The values of volume per atom, minimum optical phonon frequency and minimum direct gap in this table are calculated, not measured. They come from r2SCAN runs in GPAW for 9 crystals that contain hydrogen. The mean atomic mass needs no calculation. The formula fixes it.

| crystal | structure | mean atomic mass (u) | volume per atom (Å³) | min. optical phonon at Γ (cm⁻¹) | minimum direct gap (eV) |
|---|---|---|---|---|---|
| CsNaHI | P4mm | 71 | 37.241 | 32.8 | 3.792 |
| KNaHI | P4mm | 47 | 31.851 | 43.6 | 4.268 |
| BaHCl | P6_3/mmc | 58 | 23.543 | 68.2 | 3.885 |
| BaGaGeH | P3m1 | 70 | 21.464 | 101.3 | 0.511 |
| RbTlH2 | P4/mmm | 73 | 20.639 | −185.5 | 1.554 |
| SrHCl | P6_3/mmc | 41 | 19.926 | 83.9 | 4.194 |
| SrGaSiH | P3m1 | 47 | 18.910 | 126.5 | 1.512 |
| Sr2FeH6 | Fm-3m | 26 | 11.294 | 143.2 | 1.883 |
| Mg2FeH6 | Fm-3m | 12 | 7.151 | 183.6 | 2.466 |

Where the mean atomic mass is higher, the minimum optical phonon frequency is mostly lower. BaGaGeH has a higher mean atomic mass than KNaHI, at 70 u against 47 u. Yet its minimum optical phonon frequency is higher, at 101.3 cm⁻¹ against 43.6 cm⁻¹. The minimum optical phonon frequency is highest for Mg2FeH6, with 183.6 cm⁻¹. It is lowest for RbTlH2, with −185.5 cm⁻¹.

Phonon frequencies with a minus sign are imaginary frequencies. The presence of an imaginary frequency indicates that the structure is not stable in its current form.